# Point defects in crystals that contain zirconium: change in volume per atom, density of states near the Fermi level and distance to the site's neighbours

Here are 12 point defects in crystals that contain zirconium. For each one the table gives the change in volume per atom, density of states near the Fermi level and distance to the site's neighbours. These are calculated values, from PBE runs in VASP.

\begin{tabular}{lrrrrr}
\hline
crystal & crystal structure & defect & change in volume (\%) & DOS within 0.4 eV of the Fermi level (states/eV per atom) & mean distance to neighbours (Å) \\
\hline
ZrP2 & Pnma & Hf-doped, cell of 24 atoms & -0.27 & 0.17 & 2.723 \\
ZrHf4C5 & R-3m & 20\% B & 2.25 & 0.18 & 2.431 \\
ZrHf6C7 & R-3m & 16.7\% Sc & 0.28 & 0.23 & 2.358 \\
Zr2CN & P-3m1 & B-doped, cell of 36 atoms & 0.62 & 0.24 & 2.374 \\
Zr2HfCN2 & I4mm & W-doped, cell of 30 atoms & -0.90 & 0.25 & 2.297 \\
ZrAl3 & I4/mmm & 25\% Ta & -2.37 & 0.28 & 2.876 \\
ZrSi & Pnma & 12.5\% Nb, −0.75\% biaxial strain in the (010) plane & -0.85 & 0.35 & 2.748 \\
ZrHf4N5 & Immm & 20\% O & 0.07 & 0.35 & 2.303 \\
ZrTi2N3 & I4/mmm & W-doped, cell of 30 atoms & 0.23 & 0.41 & 2.224 \\
Li2ZrRh4Bi & R-3m & 25\% Ag & 6.68 & 0.44 & 3.049 \\
ZrHf2N2 & R-3m & 25\% Ti & -1.75 & 0.46 & 2.242 \\
ZrWC & P3m1 & Hf-doped, cell of 27 atoms & -0.27 & 0.54 & 2.272 \\
\hline
\end{tabular}

Do not look for a pattern between change in volume per atom and density of states near the Fermi level here. The table shows none. Of all the crystals here, Li2ZrRh4Bi with 25% Ag has the largest change in volume per atom: 6.68 %. At the other end sits ZrAl3 with 25% Ta, with -2.37 %.